For 10 crystals that contain tantalum, mean nearest-neighbour distance, formation energy and density were computed with SIESTA 5.4.2 at the PBE level and are collected below. Mean atomic masses follow directly from the chemical formulae and were not computed.

| crystal | structure | mean nearest-neighbour distance (Å) | mean atomic mass (u) | formation energy (eV/atom) | density (g/cm³) |
|---|---|---|---|---|---|
| TaNb2V3N6 | P-6 | 1.988 | 50.3 | -1.329 | 7.841 |
| TaNbV2O8 | C222 | 1.990 | 42.0 | -2.582 | 5.595 |
| Ba3TaNbO8 | R3m | 2.047 | 62.6 | -3.049 | 5.770 |
| Ta2CuHgO6 | R32 | 2.082 | 72.2 | -1.923 | 9.762 |
| Ta2NbCN2 | Ima2 | 2.107 | 82.5 | -1.051 | 11.604 |
| TaNb5N6 | P-6m2 | 2.214 | 60.8 | -1.351 | 9.376 |
| TaWN2 | P-6m2 | 2.217 | 98.2 | -0.790 | 15.267 |
| LiTaS2 | P6_3/mmc | 2.328 | 63.0 | -1.118 | 5.535 |
| TaNbMoP3 | Amm2 | 2.503 | 77.1 | -0.876 | 8.239 |
| Ta2Sb | P6_3/mmc | 2.818 | 161.2 | 0.298 | 13.808 |

In general, mean nearest-neighbour distance and formation energy rise together in this set. An exception is Ba3TaNbO8, whose mean nearest-neighbour distance of 2.047 Å exceeds that of TaNb2V3N6 (1.988 Å), yet whose formation energy (-3.049 eV/atom) is lower than that of TaNb2V3N6 (-1.329 eV/atom).